The table lists 15 crystals of space group P6_3/mmc with their band gap on the k-point mesh and maximum atomic spin moment, calculated with r2SCAN in VASP 6.6.1. Before these calculations, the crystal structures had been relaxed with PBE+U. Gaps under 0.1 eV are given as zero.

| crystal | gap on the k-point mesh (eV) | max. spin moment of an atom (μB) |
|---|---|---|
| BaSr3V2O9 | 2.12 | 0.00 |
| Al2Co2O5 | 1.18 | 2.61 |
| Rb3Co2F9 | 0.87 | 3.19 |
| K3Co2F9 | 0.87 | 3.19 |
| Cs3Co2F9 | 0.87 | 3.19 |
| CsK2Co2F9 | 0.77 | 3.19 |
| Ga2Co4O7 | 0.37 | 2.60 |
| CrInCo2O5 | 0.36 | 3.05 |
| Cs2RbMn2F9 | 0.18 | 3.77 |
| Rb3FeCo2F9 | 0.17 | 3.77 |
| Cs3Ni2F9 | 0.11 | 1.01 |
| Ba3FeIr2O9 | 0.00 | 3.97 |
| Ba3CrIr2O9 | 0.00 | 2.71 |
| BaSrCr2O6 | 0.00 | 1.97 |
| Rb3Ni2F9 | 0.00 | 1.01 |

In this table, the maximum atomic spin moment and the band gap on the k-point mesh show no clear relation.